## Change in volume per atom and density of states near the Fermi level for point defects in crystals that contain nitrogen

Here we look at 19 point defects in crystals that contain nitrogen. Their change in volume per atom and density of states near the Fermi level were calculated with PBE, using the unnamed code, and are collected in the table.

| crystal | crystal structure | defect | change in volume (%) | DOS within 0.4 eV of the Fermi level (states/eV per atom) |
|---|---|---|---|---|
| TaNb2N3 | Amm2 | 20% W | -0.5 | 0.090 |
| Hf3CN2 | C2/c | F-doped, cell of 36 atoms | 1.1 | 0.256 |
| Ti3Cr2N5 | R-3m | 6.67% C | 0.5 | 0.451 |
| VRuN | I-4m2 | Se-doped, cell of 30 atoms | 4.8 | 0.798 |
| TaNbCN | Pmm2 | B-doped, cell of 32 atoms | 0.7 | 0.567 |
| ZrHfN | Pmn2_1 | 25% C | 1.4 | 0.492 |
| TaWN2 | Pmm2 | O-doped, cell of 24 atoms | 0.4 | 0.438 |
| AlIn5Sb4N2 | Pm | 20% Ge | -1.5 | 0.297 |
| AlW2N | P6_3/mmc | O-doped, cell of 32 atoms | 0.2 | 0.581 |
| Zr2Ti3N5 | R-3m | 6.67% O | 0.5 | 0.402 |
| ZrTiN2 | R-3m | 12.5% Hf | 1.4 | 0.378 |
| W2MoN3 | P3m1 | In-doped, cell of 48 atoms | 1.5 | 0.639 |
| Hf5TiN6 | P-3m1 | 4.17% C | 0.3 | 0.320 |
| WMoN2 | P3m1 | O-doped, cell of 32 atoms | 0.4 | 0.445 |
| Ta2VN3 | P3 | 8.33% Ti | -0.7 | 0.173 |
| Hf3TiN2 | Cc | Bi-doped, cell of 36 atoms | 2.0 | 0.530 |
| NbN | WC type | C-doped, −0.5% biaxial strain in the (0001) plane, cell of 54 atoms | 0.0 | 0.164 |
| ZrHfNbN3 | Imm2 | Ta-doped, cell of 30 atoms | -0.7 | 0.334 |
| MoN | P6_3mc | O-doped, cell of 32 atoms | 0.2 | 0.387 |

Of the crystals in the table, Se-doped VRuN has the largest change in volume per atom, 4.8 %, and AlIn5Sb4N2 with 20% Ge the smallest, -1.5 %. If we order the crystals by change in volume per atom, the density of states near the Fermi level mostly increases along the list as well. Check ZrTiN2 with 12.5% Hf and O-doped AlW2N for yourself. ZrTiN2 with 12.5% Hf has the larger change in volume per atom (1.4 %, against 0.2 % for O-doped AlW2N), yet its density of states near the Fermi level (0.378 states/eV per atom) is lower than that of O-doped AlW2N (0.581 states/eV per atom). We see the same departure from the trend for F-doped Hf3CN2 and O-doped MoN. Although F-doped Hf3CN2 has a larger change in volume per atom than O-doped MoN (1.1 % versus 0.2 %), its density of states near the Fermi level (0.256 states/eV per atom) is lower than that of O-doped MoN (0.387 states/eV per atom).